# Calculated density and volume per atom for crystals of two elements

This file holds density and volume per atom for 11 crystals of two elements. The values come from PBEsol+D3(BJ) calculations run in SIESTA 5.4.2. Note on mean atomic mass: it is derived from the formula alone.

| crystal | mean atomic mass (u) | density (g/cm³) | volume per atom (Å³) |
|---|---|---|---|
| MgTe (zinc blende) | 76.0 | 3.848 | 32.78 |
| CaTe (rock salt) | 83.8 | 4.650 | 29.94 |
| MgSe (zinc blende) | 51.6 | 3.310 | 25.91 |
| MgSe (P6_3mc) | 51.6 | 3.312 | 25.89 |
| Mg3Sb2 (P-3m1) | 63.3 | 4.209 | 24.97 |
| AlAs (zinc blende) | 51.0 | 3.749 | 22.57 |
| MgS (zinc blende) | 28.2 | 2.096 | 22.32 |
| Mg2Ge (antifluorite) | 40.4 | 3.192 | 21.02 |
| GaAs (Pa-3) | 72.3 | 5.844 | 20.55 |
| CdF2 (rutile) | 50.1 | 5.492 | 15.16 |
| MgO (zinc blende) | 20.2 | 2.788 | 12.00 |

Sorting by mean atomic mass roughly sorts by density too. Crystals with a higher mean atomic mass mostly have a higher density. One exception is MgTe. It has a higher mean atomic mass than CdF2 (76.0 u against 50.1 u), but its density is lower (3.848 g/cm³ against 5.492 g/cm³). MgTe has heavier atoms than CdF2, but a lower density. The atoms in MgTe are spread over more space: 32.78 Å³ per atom, compared with 15.16 Å³. That accounts for the difference. CaTe and GaAs also break the trend. Mean atomic mass: 83.8 u for CaTe, 72.3 u for GaAs. Density: 4.650 g/cm³ for CaTe, 5.844 g/cm³ for GaAs. So CaTe has the higher mean atomic mass but the lower density. Although its atoms weigh more, CaTe is less dense than GaAs. Its volume per atom is larger, 29.94 Å³ against 20.55 Å³. Density depends only on mass and volume per atom, so this is the reason. Down the group, the density shows no steady trend: MgO 2.788 g/cm³, MgS 2.096 g/cm³, MgSe (zinc blende) 3.310 g/cm³, MgTe 3.848 g/cm³. For the 7 crystals that contain magnesium, the density averages 3.251 g/cm³. For the remaining crystals it averages 4.934 g/cm³.